**Crystals that contain bromine: calculated longitudinal speed of sound and Poisson's ratio**

We calculate the longitudinal speed of sound and Poisson's ratio of 9 crystals that contain bromine with PBE, using GPAW, and collect the results in the table below.

```
crystal,structure,longitudinal speed of sound (km/s),Poisson's ratio
Ag2BrCl,P4/mmm,2.98,0.41
Na2BrF,P4/mmm,4.00,0.25
Li4BrCl3,Pm-3m,4.82,0.24
Na4BrCl3,Pm-3m,4.12,0.25
Cs2AlAgBr6,Fm-3m,2.61,0.38
Na4Br3F,Pm-3m,3.61,0.25
Na2BrCl,P4/mmm,3.79,0.26
RbGeBr3,cubic perovskite,3.19,0.28
CsK3I2Br2,I4/mmm,2.48,0.28
```

The longitudinal speed of sound and the Poisson's ratio mostly move in opposite directions: where the longitudinal speed of sound is higher, the Poisson's ratio is usually lower. The tendency breaks for Ag2BrCl and CsK3I2Br2. With 2.98 km/s against 2.48 km/s, the longitudinal speed of sound of Ag2BrCl is higher, yet its Poisson's ratio (0.41) is higher than that of CsK3I2Br2 (0.28).